Results of a calculation of density, minimum optical phonon frequency, mean nearest-neighbour distance and maximum zone-centre phonon frequency without LO shift for crystals that contain oxygen

We calculated the density, minimum optical phonon frequency, mean nearest-neighbour distance and maximum zone-centre phonon frequency without LO shift of 16 crystals that contain oxygen with PET-OMAD-S as implemented in UPET, and the table that follows reports the values obtained.

| crystal | structure | density (g/cm³) | min. optical phonon at Γ (cm⁻¹) | mean nearest-neighbour distance (Å) | max. phonon at Γ, no LO shift (cm⁻¹) |
|---|---|---|---|---|---|
| ScBiTeO2 | I4mm | 7.744 | 78 | 2.387 | 466 |
| Li3In2CoO6 | C2/m | 5.628 | 103 | 2.011 | 529 |
| CuO | P4_2/mnm | 5.694 | 35 | 1.895 | 534 |
| BaPbO3 | Imma | 8.246 | 59 | 2.276 | 576 |
| LaNbO4 | P-4m2 | 6.489 | -178 | 2.147 | 609 |
| ScAlMgO4 | R3m | 3.531 | 138 | 1.931 | 706 |
| WO2 | rutile | 10.881 | 144 | 1.967 | 734 |
| RbBrO3 | R3m | 3.989 | 72 | 1.955 | 768 |
| Zr2HfTiO8 | Immm | 6.184 | 56 | 2.011 | 772 |
| CsBrO3 | R3m | 4.407 | 68 | 1.985 | 773 |
| V2PNO | P2/m | 3.789 | -72 | 2.013 | 776 |
| WSnO5 | Pm | 6.653 | -105 | 1.897 | 873 |
| Na2MoO4 | spinel | 3.623 | 111 | 1.953 | 884 |
| GeO2 | C222_1 | 3.547 | -62 | 1.740 | 1029 |
| WO3 | P4/ncc | 7.043 | -39 | 1.833 | 1045 |
| NaCNO | R3m | 1.887 | 112 | 1.512 | 2236 |

The calculated mean nearest-neighbour distance reaches its largest value for ScBiTeO2, namely 2.387 Å, and its smallest for NaCNO, namely 1.512 Å. As a rule, though not without exceptions, the crystals with a higher maximum zone-centre phonon frequency without LO shift are those with a smaller mean nearest-neighbour distance. An exception to the trend appears when V2PNO is compared with CuO. The maximum zone-centre phonon frequency without LO shift of V2PNO, 776 cm⁻¹, is higher than that of CuO, 534 cm⁻¹, and still its mean nearest-neighbour distance is larger, 2.013 Å against 1.895 Å. In the table of phonon frequencies that follows, a negative entry stands for an imaginary frequency. Where such a value occurs, the structure is not stable in the form in which it was computed.